### Young's modulus, formation energy and transverse speed of sound for a set of crystals that contain tungsten

We report calculated Young's modulus, formation energy and transverse speed of sound for 13 crystals that contain tungsten. Calculations used PET-MAD-S 1.6 in UPET.

```
crystal,structure,Young's modulus (GPa),formation energy (eV/atom),transverse speed of sound (km/s)
W2MoSi5Ge,Cm,385.48,-0.2779,4.2
W2Si3Ge,Cm,381.14,-0.1820,3.9
W4Si5Ge3,Cm,372.56,-0.1197,3.8
WN,WC type,356.19,-0.1860,2.9
HfNbW4C6,P3m1,354.16,-0.1566,3.1
Ta3WC2,P3m1,327.14,-0.5556,2.9
WMoP3N,Cm,284.57,-0.2781,3.9
TiTaW6,Pmmm,252.88,-0.0756,2.4
TaWMo2,P2/m,243.41,-0.0728,2.6
Ta2WMo3,Amm2,223.07,-0.0633,2.5
HfTiW2Mo2,Imm2,204.35,-0.0832,2.5
TiWGeC,R3m,199.52,-0.4321,2.8
WC,wurtzite,105.46,0.4244,1.7
```

WC has the highest formation energy in the table (0.4244 eV/atom), and Ta3WC2 has the lowest formation energy (-0.5556 eV/atom). A higher transverse speed of sound is mostly accompanied by a lower formation energy. W2Si3Ge deviates from this trend: its transverse speed of sound (3.9 km/s) exceeds that of Ta3WC2 (2.9 km/s), yet its formation energy (-0.1820 eV/atom) is higher than that of Ta3WC2 (-0.5556 eV/atom).